# Maximum gap near the Fermi level and maximum atomic spin moment in a set of point defects in crystals that contain oxygen

The following table contains calculated values: the maximum gap near the Fermi level and maximum atomic spin moment of 11 point defects in crystals that contain oxygen, obtained with AM05 in SIESTA. All structures were first relaxed with r2SCAN, and the calculations were then performed on them.

\begin{tabular}{lrrrr}
\hline
crystal & crystal structure & defect & max. gap near the Fermi level (eV) & max. spin moment of an atom (μB) \\
\hline
Hf2SiGeO8 & I-4 & In-doped, cell of 24 atoms & 3.88 & 0.1 \\
ZnAlGaO4 & Imma & Li-doped, cell of 28 atoms & 3.61 & 0.1 \\
Al5HO8 & P6\_3mc & Zn-doped, cell of 28 atoms & 4.48 & 0.2 \\
Al2O3 & Pbcn & Pb-doped, cell of 40 atoms & 2.59 & 0.3 \\
Na2NiO2 & Immm & Ni vacancy, cell of 34 atoms & 0.62 & 0.4 \\
YAlO3 & Pnma & Al vacancy, cell of 39 atoms & 5.41 & 0.4 \\
MgO & rock salt & H interstitial, cell of 33 atoms & 2.32 & 0.5 \\
LiTaO3 & R3c & Al-doped, cell of 40 atoms & 3.03 & 0.5 \\
Ga2O3 & C2/m & Ga vacancy (6-fold site), cell of 29 atoms & 2.18 & 0.6 \\
Ba6Ni5O15 & R32 & Ag-doped, cell of 26 atoms & 0.35 & 1.7 \\
TiVO3 & R3c & Mg-doped, cell of 40 atoms & 0.26 & 1.9 \\
\hline
\end{tabular}

A tendency can be seen in the table: a larger maximum atomic spin moment mostly comes with a smaller maximum gap near the Fermi level. The Al vacancy in YAlO3 and Li-doped ZnAlGaO4 form an exception: with maximum atomic spin moment values of 0.4 μB and 0.1 μB, the maximum gap near the Fermi level of the Al vacancy in YAlO3 (5.41 eV) is larger than that of Li-doped ZnAlGaO4 (3.61 eV).